This entry collects the longitudinal speed of sound, refractive index, shear modulus and density of 6 crystals that contain nitrogen. The values are results of PBEsol calculations performed with the unnamed code.

| crystal | structure | longitudinal speed of sound (km/s) | long-wavelength refractive index | shear modulus (GPa) | density (g/cm³) |
|---|---|---|---|---|---|
| Al3P2N | Cmc2_1 | 8.440 | 2.9 | 56.5 | 2.660 |
| BN | wurtzite | 16.056 | 2.2 | 388.9 | 3.507 |
| Al3InN4 | P-43m | 8.289 | 2.3 | 95.8 | 4.512 |
| Sc3AlGaN5 | Cm | 9.072 | 3.0 | 139.3 | 4.863 |
| Al2Ga2InN5 | Imm2 | 7.559 | 2.4 | 93.7 | 5.352 |
| Sc2AlIn2N5 | C2/m | 7.717 | 3.0 | 125.4 | 6.177 |

Of the crystals in the table, Sc2AlIn2N5 has the highest density, at 6.177 g/cm³, and Al3P2N the lowest, at 2.660 g/cm³. As a rule, the density and the longitudinal speed of sound move in opposite directions in this table, although individual crystals may depart from this.

The tendency does not hold for BN and Al3P2N. With a density of 3.507 g/cm³, BN lies above Al3P2N at 2.660 g/cm³, yet the longitudinal speed of sound of BN is higher, with 16.056 km/s against 8.440 km/s. The mean density is 5.347 g/cm³ for the 3 crystals that contain indium, as against 3.677 g/cm³ for the rest of the table.